## Calculated lattice parameter a and minimum direct gap of crystals of space group P6/mmm that contain oxygen

Each of the 7 crystals of space group P6/mmm that contain oxygen below appears with its lattice parameter a and minimum direct gap, computed with PBE in VASP.

<table>
<tr><th>crystal</th><th>a (Å)</th><th>minimum direct gap (eV)</th></tr>
<tr><td>In2O3</td><td>5.76</td><td>0.58</td></tr>
<tr><td>Sc2O3</td><td>5.54</td><td>1.81</td></tr>
<tr><td>KAs4BrO6</td><td>5.35</td><td>3.05</td></tr>
<tr><td>KAs4IO6</td><td>5.37</td><td>2.81</td></tr>
<tr><td>La2O3</td><td>6.37</td><td>2.07</td></tr>
<tr><td>Y2O3</td><td>5.95</td><td>2.20</td></tr>
<tr><td>KAs4ClO6</td><td>5.33</td><td>3.20</td></tr>
</table>

Where the lattice parameter a is larger, the minimum direct gap is in most cases smaller. For La2O3 and In2O3, the tendency is reversed. Although La2O3 has the larger lattice parameter a (6.37 Å against 5.76 Å), its minimum direct gap of 2.07 eV is larger than that of In2O3, 0.58 eV. For lattice parameter a, the extremes are La2O3 with 6.37 Å and KAs4ClO6 with 5.33 Å.